**The band gap, mean nearest-neighbour distance, bulk modulus and density of crystals that contain scandium**

In this example, Quantum ESPRESSO and PBEsol were used to calculate the band gap, mean nearest-neighbour distance, bulk modulus and density for 10 crystals that contain scandium, and the results are collected in the table below.

| crystal | structure | band gap (eV) | mean nearest-neighbour distance (Å) | bulk modulus (GPa) | density (g/cm³) |
|---|---|---|---|---|---|
| Sc3InN4 | Pm-3m | 0.3 | 2.258 | 204 | 5.51 |
| Sc4Cu3Au | Im-3m | 0.0 | 2.815 | 105 | 6.86 |
| LaSc3As4 | Pm-3m | 0.0 | 2.816 | 82 | 5.33 |
| Sc2NiPd | Heusler | 0.0 | 2.771 | 123 | 6.47 |
| YSc2N3 | I4/mmm | 0.0 | 2.210 | 191 | 4.97 |
| ScRh | CsCl type | 0.0 | 2.757 | 155 | 7.60 |
| ScNi2 | cubic Laves | 0.0 | 2.546 | 160 | 6.83 |
| Sc2ZrB6 | R-3m | 0.0 | 2.042 | 217 | 4.58 |
| BaScGeH | P-6m2 | 0.0 | 2.507 | 50 | 4.84 |
| ScCu2 | I4/mmm | 0.0 | 2.636 | 117 | 6.58 |

Next, compare bulk modulus and mean nearest-neighbour distance. In this table, a higher bulk modulus usually goes along with a smaller mean nearest-neighbour distance. Exceptions do occur, such as Sc2NiPd compared with BaScGeH. With 123 GPa against 50 GPa, Sc2NiPd has the higher bulk modulus, but its mean nearest-neighbour distance (2.771 Å) is larger than that of BaScGeH (2.507 Å). A quick scan shows that the mean nearest-neighbour distance ranges from 2.042 Å for Sc2ZrB6 up to 2.816 Å for LaSc3As4. Band gaps calculated with PBEsol are usually smaller than measured ones.